# Calculated density of states near the Fermi level, distance to the site's neighbours and change in volume per atom of point defects in crystals that contain aluminium

We start with 8 point defects in crystals that contain aluminium. Their density of states near the Fermi level, distance to the site's neighbours and change in volume per atom were calculated with PBEsol in the unnamed plane-wave code, and the table shows the results.

```
crystal      crystal structure                      defect  DOS within 0.4 eV of the Fermi level (states/eV per atom)  mean distance to neighbours (Å)  change in volume (%)
Al6Ni3PtRu2             P4/mmm                    4.17% Ge                                                      0.402                           2.7354                 0.278
Al2Cu                   I4/mcm                    3.12% Sb                                                      0.313                           2.9989                 1.355
Mn2AlB2                   Cmmm                      10% Pb                                                      0.603                           2.5125                 2.761
Al3In                   I4/mmm  Pb-doped, cell of 32 atoms                                                      0.445                           3.1149                 3.029
AlRh                 CsCl type                      25% Pt                                                      0.438                           2.5948                 2.411
TiAl3                   I4/mmm                    8.33% In                                                      0.393                           2.8941                 2.842
ZrAl3                   I4/mmm  Hf-doped, cell of 32 atoms                                                      0.273                           2.8846                -0.233
ZrAl2Ga                 I4/mmm  Zn-doped, cell of 36 atoms                                                      0.358                           2.9038                 0.015
```

- Mn2AlB2 with 10% Pb stands out with the highest density of states near the Fermi level in the table (0.603 states/eV per atom), while the lowest density of states near the Fermi level belongs to Hf-doped ZrAl3 (0.273 states/eV per atom).
- Crystals with a larger change in volume per atom tend to have a higher density of states near the Fermi level as well, although the trend is not strict.
- One exception is worth pointing out: TiAl3 with 8.33% In has a larger change in volume per atom than AlRh with 25% Pt (2.842 % against 2.411 %), but its density of states near the Fermi level is lower, 0.393 states/eV per atom compared with 0.438 states/eV per atom.